Values of formation energy and lattice parameter b for 8 crystals of space group Cmmm that contain hydrogen are given below. They were calculated with GPAW 26.7.0 at the PBEsol level. Mean atomic masses are given from the formula and are not calculation results.

```json
[
  {"crystal": "RbKAl2H8", "formation energy (eV/atom)": -0.1833, "mean atomic mass (u)": 15.5, "b (Å)": 7.1350},
  {"crystal": "ZrCoH2", "formation energy (eV/atom)": -0.4043, "mean atomic mass (u)": 38.0, "b (Å)": 7.4187},
  {"crystal": "MgZnH2F2", "formation energy (eV/atom)": -1.4690, "mean atomic mass (u)": 21.6, "b (Å)": 6.8948},
  {"crystal": "ZrFeH2", "formation energy (eV/atom)": -0.3335, "mean atomic mass (u)": 37.3, "b (Å)": 7.3173},
  {"crystal": "KAl2TlH8", "formation energy (eV/atom)": -0.0445, "mean atomic mass (u)": 25.5, "b (Å)": 6.8419},
  {"crystal": "ZnCdH2F2", "formation energy (eV/atom)": -0.9142, "mean atomic mass (u)": 36.3, "b (Å)": 7.2988},
  {"crystal": "NaMnH4", "formation energy (eV/atom)": 0.0869, "mean atomic mass (u)": 13.7, "b (Å)": 6.7178},
  {"crystal": "SrZnH2F2", "formation energy (eV/atom)": -1.5061, "mean atomic mass (u)": 32.2, "b (Å)": 7.4282}
]
```

The lattice parameter b and the mean atomic mass tend to increase together in this table. RbKAl2H8 and KAl2TlH8 go against this tendency. RbKAl2H8 has the larger lattice parameter b of the two (7.1350 Å against 6.8419 Å). Yet its mean atomic mass is lower: 15.5 u against 25.5 u. SrZnH2F2 has the largest lattice parameter b in the table, at 7.4282 Å. NaMnH4 has the smallest, at 6.7178 Å.